For this comparison I took 8 crystals that contain molybdenum and calculated their elastic constant C13, density and elastic constant C11 with PET-OMat-S, using UPET.

```
crystal   structure  C13 (GPa)  density (g/cm³)  C11 (GPa)
BaMoP2O8      P-3m1      32.15              3.8      150.1
MoSe2O9       P-3m1      68.94              4.4      282.9
VCrMo4N6       P3m1     222.58              8.3      493.8
NbMoN        P4/nmm     162.87              8.9      456.3
Mo3N2           R3m     252.37              9.3      414.8
CuRuMo2        P4mm     195.98             10.3      257.9
HfMoC          P3m1     124.44             11.2      360.8
WMoN2         P-6m2     262.95             12.6      570.7
```

The elastic constant C13 and the elastic constant C11 largely move in step: the higher the one, the higher the other, as a rule. The rule does not hold for CuRuMo2 compared with HfMoC. Its elastic constant C13 is higher (195.98 GPa versus 124.44 GPa), but its elastic constant C11 is lower (257.9 GPa versus 360.8 GPa). The 4 crystals that contain nitrogen average 225.19 GPa in elastic constant C13. The remaining ones average 105.38 GPa. The highest elastic constant C13 in the table belongs to WMoN2, at 262.95 GPa, and the lowest to BaMoP2O8, at 32.15 GPa.